Computed minimum direct gaps for a set of crystals of four elements

We begin with a table of 7 crystals of four elements and their minimum direct gaps. The values come from calculations with B1WC, carried out in VASP. These calculations start from structures that had been relaxed with HSE06, not with the method used for the values themselves. We should keep in mind that the mean atomic mass is taken from the formula. It is not a calculated result.

| crystal | structure | mean atomic mass (u) | minimum direct gap (eV) |
|---|---|---|---|
| ScTaPb2O6 | P2_1/c | 73.6 | 3.60 |
| GaInAsP | Pmm2 | 72.6 | 1.11 |
| Ba2LaTaO6 | R-3 | 69.1 | 5.13 |
| Ba2ZrHfO6 | P4/mmm | 64.0 | 4.91 |
| Ba2ZrSnO6 | P4/mmm | 58.1 | 4.13 |
| Ba2ZrGeO6 | P4/mmm | 53.5 | 3.55 |
| Mg5HgSe2S4 | P3m1 | 50.7 | 2.22 |

The minimum direct gap of Ba2LaTaO6, 5.13 eV, is the largest in the table, while that of GaInAsP, 1.11 eV, is the smallest. For these crystals the minimum direct gap does not follow the mean atomic mass in any clear way.

It should be kept in mind that these calculations say nothing about whether every crystal here can be made. Some are known only as calculated structures.